## Table of formation energy, density of states near the Fermi level and lattice parameter a for crystals of space group Pm-3m that contain carbon

The table lists formation energy, density of states near the Fermi level and lattice parameter a for 6 crystals of space group Pm-3m that contain carbon, calculated with PBEsol in ABINIT.

```
crystal  formation energy (eV/atom)  DOS within 0.2 eV of the Fermi level (states/eV per atom)   a (Å)
Ti3AlC                        -0.65                                                        0.6  4.1412
Hf3AlC                        -0.52                                                        0.5  4.4235
Sc3AlC                        -0.62                                                        0.2  4.4703
Ti4C3N                        -1.23                                                        0.2  4.2702
Zr4C3N                        -1.24                                                        0.2  4.6424
Hf4C3N                        -1.31                                                        0.2  4.5826
```

A larger lattice parameter a tends to go with a lower density of states near the Fermi level, with some exceptions. Compared with Ti4C3N, Hf3AlC has the larger lattice parameter a (4.4235 Å against 4.2702 Å), yet its density of states near the Fermi level of 0.5 states/eV per atom is higher than the 0.2 states/eV per atom of Ti4C3N. Moving one element down its group does not shift the lattice parameter a in one direction: Ti4C3N 4.2702 Å, Zr4C3N 4.6424 Å, Hf4C3N 4.5826 Å. The lattice parameter a ranges from 4.1412 Å for Ti3AlC to 4.6424 Å for Zr4C3N.